# Computed density, Poisson's ratio and mean nearest-neighbour distance for crystals that contain yttrium

For 14 crystals that contain yttrium, the table gives the density, Poisson's ratio and mean nearest-neighbour distance. The calculations used PET-OMAD-S+D3(BJ) as implemented in UPET 0.3.1.

```
crystal,structure,density (g/cm³),Poisson's ratio,mean nearest-neighbour distance (Å)
YSc4N5,Immm,4.89,0.185,2.2171
YSc5GaN7,Cm,5.14,0.215,2.1781
YAl2In2N5,Cm,5.49,0.347,1.9700
YSc2AlN4,Cm,4.92,0.218,2.1414
Y2ScAlN4,P2/m,5.40,0.237,2.2269
YGaIn4N6,P-3m1,8.05,0.293,2.2812
YSc2GaN4,Cmmm,5.62,0.249,2.2000
Y2ScAlN4,Cm,5.31,0.228,2.1378
YGaN2,Pmc2_1,5.56,0.394,2.0068
YBi2SbS6,Cm,5.78,0.274,2.6503
YScInN3,Imm2,6.50,0.254,2.2667
YAl4N5,I4/m,4.66,0.225,1.9706
YAl2InN4,R3m,6.15,0.234,2.1642
Y2Al3GaN6,P3m1,5.60,0.252,2.1315
```

The Poisson's ratio ranges from 0.185 for YSc4N5 to 0.394 for YGaN2. The Poisson's ratio tends to be higher in crystals whose density is higher. YAl2InN4 and YAl2In2N5 go against this tendency. The density of YAl2InN4 is higher (6.15 g/cm³ against 5.49 g/cm³), yet its Poisson's ratio is lower (0.234 against 0.347). A second deviation occurs for YScInN3 and YGaN2. Although the density of YScInN3 is higher (6.50 g/cm³ against 5.56 g/cm³), its Poisson's ratio is lower (0.254 against 0.394). The density of YGaN2 (5.56 g/cm³) is close to that of Y2Al3GaN6 (5.60 g/cm³). The Poisson's ratio, however, is 0.394 for YGaN2 and 0.252 for Y2Al3GaN6. Some of these crystals exist only on paper. The calculations do not show whether all of them can be made.